Computed surface energy, work function and mean nearest-neighbour distance for a set of films that contain nickel

For 7 films that contain nickel, the surface energy, work function and mean nearest-neighbour distance were calculated with optB88-vdW using SIESTA, and the results are gathered in the following table.

```
crystal       crystal structure    film  surface energy (J/m²)  work function (eV)  mean nearest-neighbour distance (Å)
NiPtRu2(110)               Pmmm   6.5 Å                    2.3               5.231                                 2.55
CoNiCu(110)                Imm2  10.1 Å                    2.1               5.063                                 2.45
NiSi(100)                  Pnma  10.3 Å                    2.3               4.788                                 2.30
Ni2SiGe(010)             Pmn2_1  10.7 Å                    1.8               4.654                                 2.35
CoNi(10-10)                R-3m   3.5 Å                    2.9               4.463                                 2.38
NiCu(11-20)                R-3m   4.9 Å                    2.6               4.422                                 2.43
Ni3Sn4(110)                C2/m   7.6 Å                    1.2               4.407                                 2.57
```

Of all the crystals listed, NiPtRu2(110) shows the largest work function (5.231 eV), while the smallest work function belongs to Ni3Sn4(110) (4.407 eV). For the crystals considered here, knowing the work function says little about the mean nearest-neighbour distance, as no consistent relation between them can be seen.